# Minimum direct gaps of crystals of space group P3m1

CP2K calculations with PBE+D3 provided the minimum direct gaps of the 9 crystals of space group P3m1 in the table. These calculations used structures relaxed in advance with PBEsol. The mean atomic mass given in the table derives from the formula alone.

| crystal | mean atomic mass (u) | minimum direct gap (eV) |
|---|---|---|
| SiC | 20.05 | 2.96 |
| MgZn2O3 | 33.84 | 1.25 |
| Ga3AlAs4 | 66.98 | 0.61 |
| Ga8As7P | 69.58 | 0.55 |
| Zn2SeS | 60.45 | 1.53 |
| InAlN2 | 42.45 | 1.03 |
| Ga3AlN4 | 36.52 | 2.32 |
| AlGa2N3 | 34.74 | 2.32 |
| Si4GeC5 | 24.50 | 2.81 |

Of the crystals listed, SiC has the largest minimum direct gap (2.96 eV) and Ga8As7P the smallest (0.55 eV). In general, the mean atomic mass is lower where the minimum direct gap is larger. Ga3AlN4 and MgZn2O3 are one exception. Ga3AlN4 has the larger minimum direct gap of the two, 2.32 eV compared with 1.25 eV, while its mean atomic mass, 36.52 u, is higher than that of MgZn2O3, 33.84 u.